## Crystals that contain indium: calculated minimum direct gaps

For this exercise we take 18 crystals that contain indium and tabulate their minimum direct gaps, values that were calculated with r2SCAN using GPAW. We start from structures that had already been relaxed with PBEsol. Only the mean atomic mass does not stem from the calculations, since the formula already determines it.

| crystal | mean atomic mass (u) | minimum direct gap (eV) |
|---|---|---|
| MgSc2In2CdO8 (Pm) | 41.7 | 2.3 |
| ScInN2 (C2/m) | 46.9 | 1.9 |
| ScGa2InO6 (R3) | 39.5 | 3.6 |
| Al2In3As5 (Imm2) | 77.3 | 0.9 |
| Ga4InAs2P3 (Cm) | 63.6 | 1.4 |
| GaInP2 (P-4m2) | 61.6 | 1.4 |
| Sc2InN3 (P-3m1) | 41.1 | 2.5 |
| In4AsP3 (P-4m2) | 78.4 | 0.8 |
| Al5InN6 (P3m1) | 27.8 | 1.9 |
| InAlN2 (R-3m) | 42.5 | 2.9 |
| GaIn2Cu3O6 (C2/m) | 48.8 | 1.4 |
| In2CdS4 (spinel) | 67.2 | 2.0 |
| CuInS2 (R3m) | 60.6 | 0.5 |
| Al2GaInSb4 (P3m1) | 90.7 | 0.3 |
| AlInO3 (R-3c) | 38.0 | 2.8 |
| Ga5InN6 (R3) | 45.6 | 1.9 |
| Ga2InAs2P (P3m1) | 72.5 | 0.5 |
| GaInN2 (Cm) | 53.1 | 0.8 |

The minimum direct gap is largest for ScGa2InO6, at 3.6 eV, and smallest for Al2GaInSb4, at 0.3 eV. If we order the crystals by minimum direct gap, the mean atomic mass mostly decreases along the list, so a larger minimum direct gap tends to come with a lower mean atomic mass.

One exception is InAlN2 compared with Al5InN6. Its minimum direct gap of 2.9 eV exceeds the 1.9 eV of Al5InN6, while its mean atomic mass of 42.5 u is higher than the 27.8 u of Al5InN6. Once more the tendency fails for In2CdS4 and GaIn2Cu3O6. Of the two, In2CdS4 shows the larger minimum direct gap, 2.0 eV against 1.4 eV, but In2CdS4's mean atomic mass of 67.2 u is higher than the value of 48.8 u obtained for GaIn2Cu3O6.